Here we look at 7 fluorine interstitials in crystals that contain fluorine. For each one the table gives maximum gap near the Fermi level and maximum shift of a host atom, calculated with PBEsol using GPAW 26.7.0.

```
crystal  crystal structure                            defect  max. gap near the Fermi level (eV)  max. shift of a host atom (Å)
CaF2              fluorite  F interstitial, cell of 25 atoms                                7.14                           0.08
SrF2              fluorite  F interstitial, cell of 25 atoms                                6.77                           0.08
KAlF4               P4/mbm  F interstitial, cell of 25 atoms                                5.63                           0.75
K2GeF6               P-3m1  F interstitial, cell of 28 atoms                                4.13                           0.58
BaIF                P4/nmm  F interstitial, cell of 25 atoms                                3.15                           0.41
K2PtF6               P-3m1  F interstitial, cell of 28 atoms                                2.15                           0.77
MnNiF4                Cmmm  F interstitial, cell of 25 atoms                                0.42                           0.71
```

The largest maximum gap near the Fermi level in this set belongs to the F interstitial in CaF2, and the smallest maximum gap near the Fermi level belongs to the F interstitial in MnNiF4. Their values are 7.14 eV and 0.42 eV. Most crystals with a larger maximum shift of a host atom have a smaller maximum gap near the Fermi level. This is a tendency, not a strict rule. Not every pair fits. Compare the F interstitial in KAlF4 (maximum shift of a host atom 0.75 Å, maximum gap near the Fermi level 5.63 eV) with the F interstitial in BaIF (maximum shift of a host atom 0.41 Å, maximum gap near the Fermi level 3.15 eV). The maximum shift of a host atom is larger for the F interstitial in KAlF4, and yet the maximum gap near the Fermi level is larger.